Films that contain ruthenium, computed surface energy, mean nearest-neighbour distance and density of states near the Fermi level

For 6 films that contain ruthenium, surface energy, mean nearest-neighbour distance and density of states near the Fermi level were calculated with PBEsol, using the unnamed plane-wave code. The results are tabulated below.

```json
[
  {"crystal": "RuB2(100)", "crystal structure": "Pmmn", "film": "10.0 Å", "surface energy (J/m²)": 2.9, "mean nearest-neighbour distance (Å)": 1.896, "DOS within 0.2 eV of the Fermi level (states/eV per atom)": 0.3},
  {"crystal": "RuO2(110)", "crystal structure": "rutile", "film": "15.8 Å", "surface energy (J/m²)": 1.3, "mean nearest-neighbour distance (Å)": 1.921, "DOS within 0.2 eV of the Fermi level (states/eV per atom)": 0.6},
  {"crystal": "TiAlCoRu(110)", "crystal structure": "F-43m", "film": "6.3 Å", "surface energy (J/m²)": 2.7, "mean nearest-neighbour distance (Å)": 2.470, "DOS within 0.2 eV of the Fermi level (states/eV per atom)": 0.8},
  {"crystal": "Al4CoNiRu2(100)", "crystal structure": "I4/mmm", "film": "10.4 Å", "surface energy (J/m²)": 2.3, "mean nearest-neighbour distance (Å)": 2.475, "DOS within 0.2 eV of the Fermi level (states/eV per atom)": 0.7},
  {"crystal": "Ni2PtRu3(100)", "crystal structure": "Pmma", "film": "7.4 Å", "surface energy (J/m²)": 2.8, "mean nearest-neighbour distance (Å)": 2.476, "DOS within 0.2 eV of the Fermi level (states/eV per atom)": 1.7},
  {"crystal": "CoIr2Ru(010)", "crystal structure": "Cm", "film": "6.7 Å", "surface energy (J/m²)": 3.4, "mean nearest-neighbour distance (Å)": 2.517, "DOS within 0.2 eV of the Fermi level (states/eV per atom)": 1.6}
]
```

- Density of states near the Fermi level ranges from 0.3 states/eV per atom for RuB2(100) to 1.7 states/eV per atom for Ni2PtRu3(100).
- As a rule, the density of states near the Fermi level is higher in crystals whose mean nearest-neighbour distance is larger.
- Compare Al4CoNiRu2(100) and TiAlCoRu(110): mean nearest-neighbour distance is 2.475 Å and 2.470 Å, density of states near the Fermi level is 0.7 states/eV per atom and 0.8 states/eV per atom. So Al4CoNiRu2(100) has the larger mean nearest-neighbour distance but the lower density of states near the Fermi level.
- The mean nearest-neighbour distance of TiAlCoRu(110) and Ni2PtRu3(100) is almost equal, 2.470 Å and 2.476 Å. Their density of states near the Fermi level differs clearly: 0.8 states/eV per atom against 1.7 states/eV per atom.